**Results for point defects in crystals that contain titanium: substitution energy and density of states near the Fermi level**

Each row gives the calculated substitution energy and density of states near the Fermi level for one of 16 point defects in crystals that contain titanium. The calculations used r2SCAN, run in VASP.

| crystal | crystal structure | defect | substitution energy (eV) | DOS within 0.4 eV of the Fermi level (states/eV per atom) |
|---|---|---|---|---|
| Ti | fcc | Ta-doped, cell of 27 atoms | 0.193 | 1.54 |
| TiCo2 | cubic Laves | Ir-doped, cell of 24 atoms | -0.794 | 1.32 |
| Ti3Au | Pm-3n | Ta-doped, cell of 32 atoms | 0.305 | 0.95 |
| Ti2In5 | P4/mbm | Zr-doped, cell of 28 atoms | -0.373 | 0.62 |
| TiCrP | P-62m | Mn-doped, cell of 27 atoms | -0.253 | 0.50 |
| Ti8C5 | R-3m | Ta-doped, cell of 26 atoms | 0.289 | 0.43 |
| TiSiGe | F222 | Al-doped, cell of 36 atoms | 0.108 | 0.37 |
| TiNbB2 | Amm2 | Ta-doped, cell of 28 atoms | -0.062 | 0.35 |
| ZrHfTiN3 | P3m1 | Nb-doped, cell of 24 atoms | 1.366 | 0.33 |
| TiNb2N3 | Cmcm | Bi-doped, cell of 24 atoms | 8.055 | 0.33 |
| NaTiO2 | R3m | Pb-doped, cell of 28 atoms | 5.561 | 0.33 |
| Ti3AlC2 | P6_3/mmc | Hf-doped, cell of 48 atoms | 0.199 | 0.29 |
| ZrTiSi4 | Amm2 | Al-doped, cell of 30 atoms | -0.065 | 0.24 |
| Sr2TiFeO6 | Fm-3m | Ca-doped, cell of 40 atoms | 0.323 | 0.16 |
| HfTiC2 | R-3m | N-doped, cell of 28 atoms | -2.291 | 0.14 |
| TiC | rock salt | Hf-doped, cell of 32 atoms | 0.137 | 0.13 |

The data give no clear trend of density of states near the Fermi level with substitution energy. Bi-doped TiNb2N3 shows the highest substitution energy of the set, 8.055 eV, and N-doped HfTiC2 the lowest, -2.291 eV.